# Density of states near the Fermi level, surface energy, mean nearest-neighbour distance and band gap of films that contain phosphorus

Calculations with PBE in SIESTA 5.4.2 give the density of states near the Fermi level, surface energy, mean nearest-neighbour distance and band gap of 6 films that contain phosphorus, collected in the table below.

\begin{tabular}{lrrrrrr}
\hline
crystal & crystal structure & film & DOS within 0.2 eV of the Fermi level (states/eV per atom) & surface energy (J/m²) & mean nearest-neighbour distance (Å) & band gap (eV) \\
\hline
InBP2(11-20) & P3m1 & 5.4 Å & 0.29 & 0.236 & 2.12 & 0.000 \\
BaNi2P2(101) & I4/mmm & 11.3 Å & 0.71 & 0.910 & 2.43 & 0.000 \\
Ni2PI(100) & Pmn2\_1 & 3.5 Å & 0.60 & 0.299 & 2.20 & 0.000 \\
Ca2P(11-20) & R-3m & 6.2 Å & 0.53 & 0.721 & 2.75 & 0.000 \\
TaNbAsP(010) & Imm2 & 10.3 Å & 0.56 & 2.535 & 2.54 & 0.000 \\
ZnSiP2(11-20) & R3m & 5.7 Å & 0.37 & 0.685 & 2.26 & 0.000 \\
\hline
\end{tabular}

By and large, the higher the surface energy, the larger the mean nearest-neighbour distance. Not every pair fits. With a surface energy of 0.910 J/m², BaNi2P2(101) is ahead of Ca2P(11-20) at 0.721 J/m², but its mean nearest-neighbour distance of 2.43 Å is smaller than the 2.75 Å of Ca2P(11-20).